Using GPAW with PBEsol, the density and volume per atom were calculated for 14 crystals of space group P4/nmm, and the table below presents them side by side. Mean atomic mass is included for comparison, but it comes from the formula and not from the calculations.

```
crystal   density (g/cm³)  mean atomic mass (u)  volume per atom (Å³)
ZrPtSi               9.07                   105                 19.18
CeAuSb2             10.11                   145                 23.84
KCdP                 4.06                    61                 24.88
TiAl                 3.86                    37                 16.09
Bi                  10.42                   209                 33.30
TiMo2N               8.41                    63                 12.53
Li6SbAs              3.13                    30                 15.79
InBi                 9.22                   162                 29.15
YFeSi                5.56                    58                 17.20
ZrCuSi2              5.78                    53                 15.15
In2AsP               6.51                    84                 21.39
NaScInHg             7.25                    96                 21.95
NaBiTeO              7.07                    94                 22.04
Sn                   7.20                   119                 27.36
```

Crystals with a higher mean atomic mass tend to have a larger volume per atom as well, although this is a tendency rather than a strict rule. ZrPtSi and KCdP run against this tendency. ZrPtSi has the higher mean atomic mass (105 u against 61 u), while its volume per atom of 19.18 Å³ is smaller than the 24.88 Å³ of KCdP. Likewise, TiMo2N has a higher mean atomic mass than TiAl, at 63 u compared with 37 u, and yet the volume per atom of TiMo2N (12.53 Å³) is smaller than that of TiAl (16.09 Å³). The volume per atom ranges from 12.53 Å³ for TiMo2N up to 33.30 Å³ for Bi, so these two crystals mark the smallest and the largest volume per atom in the table.